The table lists the maximum shift of a host atom and defect formation energy of 13 copper interstitials, calculated with PBE+D3(BJ) in GPAW.

<table>
<tr><th>crystal</th><th>crystal structure</th><th>defect</th><th>max. shift of a host atom (Å)</th><th>defect formation energy (eV)</th></tr>
<tr><td>HfSeS</td><td>P3m1</td><td>Cu interstitial, cell of 37 atoms</td><td>0.03</td><td>0.4</td></tr>
<tr><td>Nb3Cl8</td><td>P-3m1</td><td>Cu interstitial, cell of 45 atoms</td><td>0.07</td><td>1.5</td></tr>
<tr><td>TiSe2</td><td>CdI2 type</td><td>Cu interstitial, −3.6% biaxial strain in the (0001) plane, cell of 28 atoms</td><td>0.09</td><td>0.2</td></tr>
<tr><td>GaSe</td><td>P6_3/mmc</td><td>Cu interstitial, cell of 33 atoms</td><td>0.10</td><td>2.0</td></tr>
<tr><td>ZrS2</td><td>CdI2 type</td><td>Cu interstitial, −4.5% biaxial strain in the (0001) plane, cell of 28 atoms</td><td>0.12</td><td>−0.3</td></tr>
<tr><td>Ga2TeSe</td><td>P3m1</td><td>Cu interstitial, cell of 49 atoms</td><td>0.18</td><td>1.4</td></tr>
<tr><td>WMoS4</td><td>P-6m2</td><td>Cu interstitial, +3% biaxial strain in the (0001) plane, cell of 25 atoms</td><td>0.20</td><td>1.4</td></tr>
<tr><td>Mo2TeS3</td><td>P3m1</td><td>Cu interstitial, cell of 25 atoms</td><td>0.23</td><td>1.1</td></tr>
<tr><td>GaGeTe</td><td>R-3m</td><td>Cu interstitial, cell of 25 atoms</td><td>0.27</td><td>1.4</td></tr>
<tr><td>TiSn3Se8</td><td>P-3m1</td><td>Cu interstitial, cell of 37 atoms</td><td>0.31</td><td>0.5</td></tr>
<tr><td>GaS</td><td>R-3m</td><td>Cu interstitial, cell of 29 atoms</td><td>0.32</td><td>2.1</td></tr>
<tr><td>Ga4Se3S</td><td>P3m1</td><td>Cu interstitial, cell of 33 atoms</td><td>0.34</td><td>2.0</td></tr>
<tr><td>SnSe2</td><td>CdI2 type</td><td>Cu interstitial, cell of 28 atoms</td><td>0.35</td><td>0.4</td></tr>
</table>

In this table the defect formation energy and the maximum shift of a host atom show no clear relation. The maximum shift of a host atom is largest for the Cu interstitial in SnSe2, at 0.35 Å, and smallest for the Cu interstitial in HfSeS, at 0.03 Å. The defects carry no charge. Atoms removed or added are exchanged with the pure elements.